## Volume per atom and density for crystals of space group P6/mmm

Using the unnamed code with PBE+D3(BJ), we calculated the volume per atom and density of 9 crystals of space group P6/mmm, and the results are collected in the table. The mean atomic mass needs no calculation beyond the formula itself.

```
crystal  volume per atom (Å³)  mean atomic mass (u)  density (g/cm³)
Hf                       21.6                178.49             13.7
Mo                       16.3                 95.95              9.8
Ti                       16.2                 47.87              4.9
Be2Al                    10.5                 15.00              2.4
ZrB2                     10.0                 37.61              6.2
KC2                       9.9                 21.04              3.5
HfB2                      9.7                 66.70             11.4
NaC12                     9.5                 12.86              2.2
TiB2                      8.3                 23.16              4.6
```

In general, a higher mean atomic mass goes with a higher density in this table. Consider Mo and HfB2. Although the mean atomic mass of Mo is higher (95.95 u against 66.70 u), its density is lower: 9.8 g/cm³ against 11.4 g/cm³. Volume per atom explains why Mo is less dense than HfB2 although its atoms are heavier: 16.3 Å³ against 9.7 Å³. Density is mean atomic mass divided by this volume. Values of density range from 2.2 g/cm³ for NaC12 up to 13.7 g/cm³ for Hf.